Computed band gap and electron affinity in films with (110) faces

The table lists the band gap and electron affinity of 7 films with (110) faces, calculated with PBEsol+D3(BJ) in PySCF. All structures used here had previously been relaxed with PBE.

```json
[
  {"crystal": "InP(110)", "crystal structure": "zinc blende", "film": "16.8 Å", "band gap (eV)": 0.8, "electron affinity (eV)": 4.36},
  {"crystal": "CdTe(110)", "crystal structure": "–", "film": "9 Å, Te at the surface", "band gap (eV)": 1.4, "electron affinity (eV)": 3.46},
  {"crystal": "InAgSe2(110)", "crystal structure": "I-42d", "film": "6.6 Å", "band gap (eV)": 1.3, "electron affinity (eV)": 4.41},
  {"crystal": "AlSb(110)", "crystal structure": "zinc blende", "film": "4.4 Å", "band gap (eV)": 1.4, "electron affinity (eV)": 3.81},
  {"crystal": "Cd2TeS(110)", "crystal structure": "–", "film": "9 Å, S at the surface", "band gap (eV)": 0.9, "electron affinity (eV)": 4.66},
  {"crystal": "Cd2TeSe(110)", "crystal structure": "–", "film": "9 Å, Se at the surface", "band gap (eV)": 1.0, "electron affinity (eV)": 4.47},
  {"crystal": "KBH4(110)", "crystal structure": "F-43m", "film": "9.4 Å", "band gap (eV)": 5.3, "electron affinity (eV)": 1.15}
]
```

The band gap ranges from 0.8 eV for InP(110) to 5.3 eV for KBH4(110). There is a tendency for the band gap to be smaller where the electron affinity is larger. The trend does not hold everywhere. Compared with InP(110), Cd2TeSe(110) has a larger electron affinity (4.47 eV against 4.36 eV), but its band gap is larger (1.0 eV against 0.8 eV).